## Work function and maximum atomic spin moment for a set of films that contain manganese

The table below lists the work function and maximum atomic spin moment of 6 films that contain manganese, all calculated with PBEsol in SIESTA. Structural relaxation had been carried out beforehand with LDA, and these structures were used without change.

| crystal | crystal structure | film | work function (eV) | max. spin moment of an atom (μB) |
|---|---|---|---|---|
| MnRhP4(110) | P2/m | 9.7 Å | 5.000 | 0.60 |
| Mn2SO3(100) | – | 9 Å, S at the surface | 5.823 | 2.80 |
| MnS(110) | rock salt | 8.5 Å | 4.019 | 4.04 |
| Mn2SeO3(100) | – | 9 Å, Se at the surface | 5.309 | 2.83 |
| MnBi(11-20) | NiAs type | 8.3 Å | 4.026 | 3.70 |
| MnO2(100) | – | 9 Å, O at the surface | 6.528 | 2.74 |

On the whole, the maximum atomic spin moment is smaller where the work function is larger, although the trend is not strict. Not every pair follows this pattern. Although Mn2SO3(100) has a larger work function than MnRhP4(110), 5.823 eV versus 5.000 eV, its maximum atomic spin moment of 2.80 μB is larger than that of MnRhP4(110), which is 0.60 μB. In terms of maximum atomic spin moment, the table spans from MnRhP4(110), at 0.60 μB, up to MnS(110), at 4.04 μB.